## Calculated mean nearest-neighbour distance, minimum direct gap and density of crystals of space group Cm

The following table gives the mean nearest-neighbour distance, minimum direct gap and density of 10 crystals of space group Cm. Every value in it was calculated with PBEsol in VASP 6.6.1.

| crystal | mean nearest-neighbour distance (Å) | minimum direct gap (eV) | density (g/cm³) |
|---|---|---|---|
| Ga3In3Sb2P4 | 2.4527 | 0.2 | 5.02 |
| Ge4TeSeS2 | 2.5723 | 0.2 | 5.32 |
| Al2GaBAs4 | 2.2744 | 0.2 | 4.42 |
| Al4Sb3P | 2.5270 | 0.4 | 3.90 |
| Cd5HgS6 | 2.5272 | 0.7 | 5.30 |
| HfW2SnN4O4 | 1.9274 | 1.7 | 7.91 |
| Mg4Zn3O7 | 2.1045 | 2.5 | 5.05 |
| YSc2InO6 | 2.0711 | 3.3 | 4.98 |
| Hf3GeO8 | 1.9710 | 3.9 | 7.84 |
| Zr3HfO8 | 1.9983 | 4.7 | 5.50 |

If I compare two crystals from the table, the one with the larger mean nearest-neighbour distance more often than not has the smaller minimum direct gap. I would point to Cd5HgS6 and Al2GaBAs4 as a case that goes against this. Although Cd5HgS6 has the larger mean nearest-neighbour distance (2.5272 Å, compared with 2.2744 Å), its minimum direct gap (0.7 eV) is larger than that of Al2GaBAs4 (0.2 eV). The mean minimum direct gap is 3.2 eV for the 5 crystals that contain oxygen and 0.3 eV for all others.

Keep in mind that some of these crystals exist only on paper, and calculations like these do not show which of them can be made.